This table gives formation energy and minimum direct gap for 10 crystals that contain selenium. They were computed in ABINIT at the LDA level.

```
crystal             formation energy (eV/atom)  minimum direct gap (eV)
Ge3TeSeS (P3m1)                         -0.208                     0.31
SnSeS (P3m1)                            -0.403                     1.02
CdPb2SeS2 (P-3m1)                       -0.564                     0.59
MgCdSe2 (P3m1)                          -0.892                     1.25
MgBeSe2 (P3m1)                          -0.927                     2.62
MgZnSe2 (R3m)                           -0.930                     1.57
ZrHf2TiSe8 (P-42m)                      -1.030                     0.17
NaVSeS (P-6m2)                          -1.081                     0.23
NaTaSeS (P-6m2)                         -1.187                     1.02
NaNbSeS (P-6m2)                         -1.252                     0.91
```

Within this table, the minimum direct gap does not follow the formation energy in any clear way. MgBeSe2 and MgZnSe2 show that a similar formation energy need not mean a similar minimum direct gap. The formation energies are -0.927 eV/atom and -0.930 eV/atom, the minimum direct gaps 2.62 eV and 1.57 eV.

The calculations do not settle which of these crystals can actually be made. Some of them exist only on paper.